# Poisson's ratio and formation energy of crystals of space group Fm-3m that contain tungsten

Calculations with r2SCAN, run in VASP, provide the Poisson's ratio and formation energy of the 7 crystals of space group Fm-3m that contain tungsten listed below.

| crystal | Poisson's ratio | formation energy (eV/atom) |
|---|---|---|
| Cu7W | 0.351 | 0.36 |
| Ba2WMoO6 | 0.278 | −2.69 |
| Au7W | 0.448 | 0.40 |
| Ba2CoWO6 | 0.364 | −2.62 |
| InW3 | 0.395 | 0.57 |
| Rh7W | 0.262 | −0.11 |
| Ba2NiWO6 | 0.290 | −2.65 |

As a rule, those crystals whose formation energy is higher also have a Poisson's ratio that is higher. Not every pair follows the trend. Rh7W, whose formation energy is higher than that of Ba2NiWO6 (−0.11 eV/atom versus −2.65 eV/atom), has a Poisson's ratio of 0.262, which is lower than the 0.290 found for Ba2NiWO6.